Crystals with the hcp structure, calculated mean nearest-neighbour distance and lattice parameter c

For 10 crystals with the hcp structure we calculated the mean nearest-neighbour distance and lattice parameter c with r2SCAN in VASP. The values are set out in the following table.

```
crystal,mean nearest-neighbour distance (Å),c (Å)
Be,2.2096,3.5605
V,2.6010,4.6635
Os,2.6782,4.3227
Tc,2.6987,4.3772
Li,3.0548,4.9431
Mg,3.1601,5.1524
Sn,3.3343,5.3885
Gd,3.6223,5.9036
La,3.7268,6.0055
Cs,5.5863,9.0879
```

Crystals whose lattice parameter c is larger mostly show a larger mean nearest-neighbour distance as well. V and Os are an exception: the lattice parameter c of V is larger (4.6635 Å against 4.3227 Å), but its mean nearest-neighbour distance of 2.6010 Å is smaller than that of Os (2.6782 Å). Of the crystals listed, Cs has the largest lattice parameter c (9.0879 Å) and Be the smallest (3.5605 Å).